The 6 crystals of the CsCl type in the table below are compared by their lattice parameter a and degree of spin polarisation near the Fermi level, which were computed with SIESTA at the vdW-DF-cx level.

```
crystal   a (Å)  degree of spin polarisation (%)
MnCo     2.8218                            81.59
FeNi     2.8197                            79.12
VFe      2.8472                            60.98
CoRu     2.8956                            52.17
HfV      3.2774                            20.60
FeRu     2.9301                            17.44
```

There is a tendency in the table for a higher degree of spin polarisation near the Fermi level to go together with a smaller lattice parameter a, even if not every crystal fits it. One exception can be seen when comparing MnCo with FeNi. Although MnCo has the higher degree of spin polarisation near the Fermi level (81.59 % against 79.12 %), its lattice parameter a of 2.8218 Å is larger than that of FeNi, which is 2.8197 Å. At 81.59 %, the degree of spin polarisation near the Fermi level of MnCo is the highest in the table, whereas FeRu has the lowest degree of spin polarisation near the Fermi level, with 17.44 %.